Bulk modulus, longitudinal speed of sound and Debye temperature of crystals of the CsCl type

The table below lists the bulk modulus, longitudinal speed of sound and Debye temperature of 9 crystals of the CsCl type, all calculated with LDA in GPAW.

| crystal | bulk modulus (GPa) | longitudinal speed of sound (km/s) | elastic Debye temperature (K) |
|---|---|---|---|
| AlFe | 205.2 | 7.686 | 647.65 |
| AlNi | 187.8 | 6.905 | 538.10 |
| AlRu | 231.3 | 6.885 | 537.53 |
| VRu | 290.7 | 6.378 | 418.81 |
| GaRu | 246.1 | 5.985 | 443.59 |
| TiOs | 282.2 | 5.807 | 441.72 |
| ZrRu | 209.1 | 5.752 | 386.20 |
| HfCu | 154.2 | 3.942 | 215.14 |
| HfPt | 207.5 | 3.734 | 171.23 |

Of the crystals in the table, VRu had the highest bulk modulus, at 290.7 GPa, and HfCu the lowest bulk modulus, at 154.2 GPa. Within this set, knowing the bulk modulus of a crystal said little about its longitudinal speed of sound. Although their bulk modulus was almost equal, at 205.2 GPa for AlFe and 209.1 GPa for ZrRu, the longitudinal speed of sound differed clearly, with 7.686 km/s for AlFe and 5.752 km/s for ZrRu.